The table lists the band gaps of 14 crystals of space group P3m1, calculated with HSE06@PBE in GPAW. The geometries used here came from an earlier relaxation with PBEsol. The mean atomic mass needed no calculation beyond the formula.

```
crystal    mean atomic mass (u)  band gap (eV)
LaYO3                        55            5.9
Mg3BeO4                      18            5.7
YGaO3                        41            2.9
LaYSe3                       93            2.4
Al4AsP3                      34            2.4
Ga5InP6                      54            2.0
GaAl3As4                     56            1.9
Ga2B2PN3                     29            1.8
Mg3CdTeS3                    51            1.7
AlGaBP3                      33            1.6
Al2InSb3                     89            1.4
CaZnHgTe3                   115            1.2
B2PN                         17            1.1
GaInBP3                      48            0.9
```

No clear relation between mean atomic mass and band gap showed up in this table. The mean atomic mass of LaYO3 (55 u) was close to that of GaAl3As4 (56 u), yet their band gap differed clearly, 5.9 eV against 1.9 eV.